Recorded below are the Fermi velocity, elastic constant C44 and formation energy of 6 crystals that contain hafnium. Every value was calculated with PBEsol using CP2K.

| crystal | structure | mean Fermi velocity (×10⁵ m/s) | C44 (GPa) | formation energy (eV/atom) |
|---|---|---|---|---|
| HfTaC2 | P4/mmm | 8.12 | 197 | −0.950 |
| HfZn2Ga | P4/mmm | 7.37 | 79 | −0.413 |
| HfZn2Ge | P4/mmm | 7.26 | 57 | −0.359 |
| HfPt2Sn | Heusler | 6.44 | 49 | −0.686 |
| HfAl | P4/mmm | 5.21 | 103 | −0.363 |
| LiHf2 | I4/mmm | 4.17 | 41 | 0.187 |

Sorting the table by Fermi velocity shows the elastic constant C44 increasing for the most part. The tendency fails for HfZn2Ge relative to HfAl: the Fermi velocity is higher for HfZn2Ge (7.26 ×10⁵ m/s, as against 5.21 ×10⁵ m/s), whereas the elastic constant C44 is lower (57 GPa, as against 103 GPa).